## Films that contain chromium: net spin moment per atom and density of states near the Fermi level

The table lists the net spin moment per atom and density of states near the Fermi level of 13 films that contain chromium, calculated with PBE in VASP 6.6.1.

<table>
<tr><th>crystal</th><th>crystal structure</th><th>film</th><th>net moment per atom (μB)</th><th>DOS within 0.2 eV of the Fermi level (states/eV per atom)</th></tr>
<tr><td>MnCrSe2(10-10)</td><td>P-3m1</td><td>6.6 Å</td><td>1.980</td><td>0.59</td></tr>
<tr><td>Cr3Sb2P(10-10)</td><td>–</td><td>10 Å, P at the surface</td><td>1.461</td><td>0.60</td></tr>
<tr><td>CrSb2(010)</td><td>Pnnm</td><td>3.4 Å</td><td>1.369</td><td>1.02</td></tr>
<tr><td>CrSn2(0001)</td><td>–</td><td>7 Å, Cr at the surface</td><td>1.131</td><td>0.75</td></tr>
<tr><td>CrGeTe2(10-10)</td><td>P-3m1</td><td>14.4 Å</td><td>0.999</td><td>0.33</td></tr>
<tr><td>CrS2(110)</td><td>I-42d</td><td>9.0 Å</td><td>0.667</td><td>0.36</td></tr>
<tr><td>CrP(001)</td><td>Pnma</td><td>5.9 Å</td><td>0.599</td><td>0.95</td></tr>
<tr><td>CrMo2Sn6(0001)</td><td>–</td><td>7 Å, Mo at the surface</td><td>0.522</td><td>0.82</td></tr>
<tr><td>Cr2W3N5(11-20)</td><td>–</td><td>7 Å, Cr at the surface</td><td>0.488</td><td>0.39</td></tr>
<tr><td>VCrPt4(100)</td><td>C2/m</td><td>16.8 Å</td><td>0.388</td><td>0.94</td></tr>
<tr><td>Li2CrO3(010)</td><td>Cc</td><td>12.7 Å</td><td>0.333</td><td>0.36</td></tr>
<tr><td>Sr2CrO4(001)</td><td>I4/mmm</td><td>19.1 Å</td><td>0.286</td><td>0.42</td></tr>
<tr><td>V3Cr2B10(11-20)</td><td>–</td><td>8 Å, Cr at the surface</td><td>0.169</td><td>0.50</td></tr>
</table>

In this set of crystals, the density of states near the Fermi level does not follow the net spin moment per atom in any clear way.